Runs with LDA in SIESTA 5.4.2 give the net spin moments per atom of 7 crystals of space group Pnma shown below. The geometries are those relaxed beforehand with PBEsol. The calculations do not produce the mean atomic mass. The formula determines it.

```
crystal   mean atomic mass (u)  net moment per atom (μB)
LiFePO4                  22.54                     0.571
MnCoP                    48.28                     0.933
FeP                      43.41                     0.000
CaMnO3                   28.60                     0.600
Co2Si                    48.65                     0.106
LiFeAsO4                 28.81                     0.573
LiFeSbO4                 35.51                     0.593
```

The net spin moment per atom ranges from 0.000 μB for FeP to 0.933 μB for MnCoP. The table shows no consistent connection between mean atomic mass and net spin moment per atom. The series LiFePO4 0.571 μB, LiFeAsO4 0.573 μB, LiFeSbO4 0.593 μB shows the net spin moment per atom increasing steadily down the group. The mean atomic mass hardly separates MnCoP (48.28 u) from Co2Si (48.65 u), yet the net spin moment per atom does: 0.933 μB for the first, 0.106 μB for the second.